The following table holds the volume per atom and density of 12 crystals that contain germanium. The values come from calculations in VASP 6.6.1 with BEEF-vdW. The mean atomic mass requires no calculation. It is fixed by the formula.

| crystal | structure | mean atomic mass (u) | volume per atom (Å³) | density (g/cm³) |
|---|---|---|---|---|
| Ti2TaPd3Ge3 | Amm2 | 90 | 16.1 | 9.352 |
| Fe2CoGe | F-43m | 61 | 11.7 | 8.602 |
| Ti2PdPtGe2 | P-4m2 | 90 | 18.0 | 8.355 |
| VMoGe4 | Cmme | 73 | 15.2 | 7.976 |
| Ta3SiGe4 | P-43m | 108 | 25.0 | 7.165 |
| ZrGe2 | Cmcm | 79 | 18.6 | 7.047 |
| TiPdGe | half-Heusler | 76 | 17.9 | 7.031 |
| LaMnGe | P4/nmm | 89 | 21.6 | 6.821 |
| BaCuGe3 | Fmm2 | 84 | 22.1 | 6.280 |
| TiNbSi2Ge2 | F222 | 57 | 15.3 | 6.181 |
| Sr2SiGeO6 | Pmma | 37 | 10.8 | 5.706 |
| ZnCu2GeTe2Se2 | P1 | 85 | 25.9 | 5.429 |

ZnCu2GeTe2Se2 shows the largest volume per atom in the table, 25.9 Å³. The smallest volume per atom, 10.8 Å³, belongs to Sr2SiGeO6. Crystals with a higher mean atomic mass tend to have a larger volume per atom. Compared with BaCuGe3, Ti2TaPd3Ge3 has a higher mean atomic mass (90 u against 84 u) but a volume per atom that is smaller (16.1 Å³ against 22.1 Å³). This pair runs against the tendency. The comparison of Ti2PdPtGe2 with ZnCu2GeTe2Se2 gives a further exception. Although the mean atomic mass of Ti2PdPtGe2 is higher (90 u against 85 u), its volume per atom is smaller than that of ZnCu2GeTe2Se2 (18.0 Å³ against 25.9 Å³).